### Survey of maximum gap near the Fermi level and change in volume per atom across point defects in crystals that contain gallium

For 10 point defects in crystals that contain gallium, the maximum gap near the Fermi level and change in volume per atom were calculated with r2SCAN using VASP 6.6.1, and the results are collected in the table below.

| crystal | crystal structure | defect | max. gap near the Fermi level (eV) | change in volume (%) |
|---|---|---|---|---|
| AlGaSbAs | R3m | Se-doped, cell of 28 atoms | 0.9 | -0.8 |
| Ga2AsP | P-4m2 | 12.5% Hg | 0.7 | 2.6 |
| Y6ScGaN8 | C2/m | 12.5% O | 1.0 | 1.5 |
| GaIn5N6 | P3m1 | Ti-doped, cell of 36 atoms | 0.4 | -0.8 |
| Al3GaSb4 | R3m | Ge-doped, cell of 32 atoms | 0.9 | -1.4 |
| AlGaIn2As4 | P-42m | Si-doped, cell of 32 atoms | 0.7 | -1.1 |
| AlGa3Sb4 | Pmm2 | Sn-doped, cell of 32 atoms | 0.6 | 0.0 |
| Ga3In3As5P | Pmm2 | 10% S | 0.2 | 0.6 |
| Al3GaP4 | Pmn2_1 | 8.33% Sn | 1.6 | 1.6 |
| SrGaSiH | P3m1 | Sn-doped, cell of 36 atoms | 0.6 | 1.6 |

In terms of maximum gap near the Fermi level, Al3GaP4 with 8.33% Sn (1.6 eV) and Ga3In3As5P with 10% S (0.2 eV) mark the two ends of the range. There is no evident trend linking the maximum gap near the Fermi level to the change in volume per atom across these entries. The 3 crystals that contain indium have a mean maximum gap near the Fermi level of 0.4 eV, against 0.9 eV for the rest.